Calculated minimum optical phonon frequency, maximum zone-centre phonon frequency without LO shift and lattice parameter a for crystals of the WC type

For 9 crystals of the WC type, the table gives the minimum optical phonon frequency, maximum zone-centre phonon frequency without LO shift and lattice parameter a as calculated with PET-OMat-S in UPET 0.3.1.

| crystal | min. optical phonon at Γ (cm⁻¹) | max. phonon at Γ, no LO shift (cm⁻¹) | a (Å) |
|---|---|---|---|
| ZrTe | 204.7 | 208.2 | 3.7941 |
| VSe | 243.4 | 272.2 | 3.3399 |
| NbN | 520.4 | 530.2 | 2.9773 |
| AlRu | 221.6 | 379.0 | 2.8958 |
| AlW | 180.7 | 370.0 | 2.8479 |
| TaCu | 111.0 | 214.4 | 2.7992 |
| AlCu | 164.7 | 305.2 | 2.7718 |
| CuPt | 94.0 | 229.5 | 2.7267 |
| FePd | 126.1 | 237.8 | 2.7216 |

In most cases, a crystal with a larger lattice parameter a also has a higher minimum optical phonon frequency. ZrTe goes against this: its lattice parameter a is larger than that of NbN (3.7941 Å against 2.9773 Å), yet its minimum optical phonon frequency is lower (204.7 cm⁻¹ against 520.4 cm⁻¹). Of all entries, ZrTe has the largest lattice parameter a (3.7941 Å) and FePd the smallest lattice parameter a (2.7216 Å).